**Calculated band gaps of crystals that contain lutetium**

Calculations with r2SCAN+rVV10 in VASP 6.6.1 gave the band gaps of 12 crystals that contain lutetium. The table shows the results. Before these calculations, the structures were relaxed with a different method, PBEsol. Unlike the other columns, the mean atomic mass is not computed. It is fixed by the formula.

| crystal | band gap (eV) | mean atomic mass (u) |
|---|---|---|
| Lu3YMg2 (C2) | 0.00 | 110.4 |
| LuMg6Hf (P-6m2) | 0.00 | 62.4 |
| LuYMg (C2) | 0.00 | 96.1 |
| Lu2SeO2 (P-3m1) | 2.54 | 92.2 |
| LuNbSi2O8 (I-4m2) | 3.27 | 37.7 |
| LuAl2BiO6 (P4/mmm) | 2.94 | 53.4 |
| Lu2GaPt8Sb (R3m) | 0.00 | 175.2 |
| Lu4Ag2AuIr (R-3m) | 0.00 | 163.1 |
| LuTaSi2O8 (I-4m2) | 4.04 | 45.0 |
| LuYSc2O6 (P3m1) | 4.15 | 45.0 |
| LuYAl2O6 (P4/mmm) | 3.48 | 41.4 |
| LuScO3 (P3m1) | 4.08 | 53.6 |

A mean band gap of 3.50 eV holds for the 7 crystals that contain oxygen. The other crystals have a mean band gap of 0.00 eV. Crystals with a higher mean atomic mass mostly have a smaller band gap. LuScO3 and LuNbSi2O8 go against this trend. LuScO3 has the higher mean atomic mass of the two, 53.6 u against 37.7 u. Yet its band gap is larger: 4.08 eV against 3.27 eV.